**Point defects in crystals that contain gallium: calculated maximum shift of a host atom and outward shift of the neighbours**

We collect here the maximum shift of a host atom and outward shift of the neighbours of 10 point defects in crystals that contain gallium. Each value was computed with GFN1-xTB using tblite.

```
crystal,crystal structure,defect,max. shift of a host atom (Å),mean outward shift of neighbours (Å)
AlGa4In3P8,Pm,"In-on-Ga antisite (site 2 of 4), cell of 32 atoms",0.15,0.14
Ga3AlAs4,P-43m,"Ga-on-Al antisite, cell of 64 atoms",0.07,0.07
GaAlP2,R3m,"Ga-on-Al antisite (site 1 of 2), −2.4% biaxial strain in the (0001) plane, cell of 32 atoms",0.06,0.06
ScAl2GaP4,P4/mmm,"Ga-on-Sc antisite, +3% biaxial strain in the (001) plane, cell of 32 atoms",0.08,0.06
AlGa2As2P,Pm,"P-on-Al antisite (next to 1 As and 3 P), cell of 24 atoms",0.28,0.05
Ga5InP6,P3m1,"P-on-Ga antisite (site 4 of 5), cell of 36 atoms",0.15,-0.01
MgGa2O4,Imma,"Ga-on-Mg antisite, cell of 28 atoms",0.09,-0.06
AlGa4As5,R3m,"Ga vacancy (site 1 of 4), cell of 29 atoms",0.15,-0.13
GaAlAs2,C222,"As vacancy (site 2 of 2), cell of 23 atoms",0.92,-0.26
Al2Ga2SbP3,R3m,"Sb vacancy, cell of 31 atoms",0.74,-0.50
```

In most cases, a larger maximum shift of a host atom goes with a smaller outward shift of the neighbours. A counterexample is found in the In-on-Ga antisite in AlGa4In3P8 and the Ga-on-Al antisite in GaAlP2. With 0.15 Å against 0.06 Å, the In-on-Ga antisite in AlGa4In3P8 has the larger maximum shift of a host atom. With 0.14 Å against 0.06 Å, its outward shift of the neighbours is still larger than that of the Ga-on-Al antisite in GaAlP2. Of the crystals listed, the In-on-Ga antisite in AlGa4In3P8 has the largest outward shift of the neighbours, at 0.14 Å. The smallest outward shift of the neighbours belongs to the Sb vacancy in Al2Ga2SbP3, at -0.50 Å.